For 8 crystals of four elements I have computed the maximum atomic spin moments with HSE03, using the unnamed code. The results are collected in the table below. Before these calculations, I relaxed the structures with a different method, PBEsol. I have included the mean atomic mass for reference. It is taken from the formula, not computed.

```
crystal             mean atomic mass (u)  max. spin moment of an atom (μB)
TaNbVO6 (C2/m)                        47                               1.7
VCuBr2F (P2/m)                        59                               2.1
Cs3VCr2F12 (Amm2)                     43                               2.4
Ca2TiMnO6 (P4/mmm)                    28                               2.5
NbCrWN3 (R32)                         62                               2.5
LuCrAsS (P4/nmm)                      83                               3.3
LaCrAsS (P4/nmm)                      74                               3.4
CeCrAsS (P4/nmm)                      75                               3.4
```

The mean maximum atomic spin moment is 3.4 μB for the 3 crystals that contain arsenic and 2.2 μB for all the others. Looking down the table, I see that the crystals with a larger maximum atomic spin moment mostly show a higher mean atomic mass too. A counterexample: Ca2TiMnO6 (maximum atomic spin moment 2.5 μB, mean atomic mass 28 u) and VCuBr2F (maximum atomic spin moment 2.1 μB, mean atomic mass 59 u). The maximum atomic spin moment of Ca2TiMnO6 is larger, yet its mean atomic mass is lower.